**Table of minimum direct gap, effective electron mass and mean nearest-neighbour distance for crystals that contain gallium**

The table lists the minimum direct gap, effective electron mass and mean nearest-neighbour distance of 15 crystals that contain gallium, calculated with PBE in VASP 6.6.1.

| crystal | minimum direct gap (eV) | electron mass (mₑ) | mean nearest-neighbour distance (Å) |
|---|---|---|---|
| Y4AlGa3N8 (P-4) | 2.0 | 0.30 | 2.05 |
| Al3GaInN5 (R3m) | 1.2 | 0.22 | 1.93 |
| YGaP2 (P3m1) | 1.0 | 0.10 | 2.48 |
| YGa5N6 (C2/m) | 1.1 | 0.12 | 2.08 |
| Al6GaAs6N (Imm2) | 1.0 | 0.11 | 2.38 |
| Sc2AlGaN4 (Cm) | 1.5 | 0.41 | 2.12 |
| YScAl2Ga4N8 (I-4m2) | 2.2 | 0.23 | 1.97 |
| Ga4B3P7 (Cm) | 0.7 | 0.34 | 2.11 |
| Ga2InP3 (R3) | 0.8 | 0.09 | 2.41 |
| ZnGa2Te4 (I-4) | 1.0 | 0.11 | 2.68 |
| YSc2GaN4 (I4/mmm) | 0.5 | 0.31 | 2.20 |
| Li2AlGaO4 (C222_1) | 3.8 | 0.45 | 1.83 |
| Sr2TaGaO6 (I4/m) | 4.1 | 1.39 | 2.13 |
| Al2GaN3 (Immm) | 2.7 | 0.37 | 2.04 |
| AlGaN2O8 (C2) | 4.2 | 0.64 | 1.46 |

A larger minimum direct gap tends to go with a smaller mean nearest-neighbour distance. Compare Sr2TaGaO6 with Al3GaInN5: minimum direct gap 4.1 eV against 1.2 eV, mean nearest-neighbour distance 2.13 Å against 1.93 Å. The minimum direct gap of Sr2TaGaO6 is larger, and still its mean nearest-neighbour distance is larger. The minimum direct gap is largest for AlGaN2O8 and smallest for YSc2GaN4, at 4.2 eV and 0.5 eV.

Calculations of this kind do not show whether all these crystals can be made. Some exist only on paper.